### Crystals with the zinc-blende structure and their band gaps

Below you'll find 6 crystals with the zinc-blende structure with their band gaps. These are calculated values. The method was PW91, run in FLEUR. The crystal structures had been relaxed beforehand with PBEsol, a different method from the one used here. Unlike the other columns, the mean atomic mass is fixed by the formula.

```
crystal,mean atomic mass (u),band gap (eV)
SnS,75.4,0.00
InSb,118.3,0.00
HgTe,164.1,0.00
TiGe,60.2,0.20
BAs,42.9,1.21
GaP,50.3,1.58
```

Mean atomic mass and band gap mostly move in opposite directions. Where the mean atomic mass is higher, the band gap is usually smaller. GaP is one case that doesn't fit. Its mean atomic mass of 50.3 u is higher than the 42.9 u of BAs. Its band gap of 1.58 eV is larger than the 1.21 eV of BAs.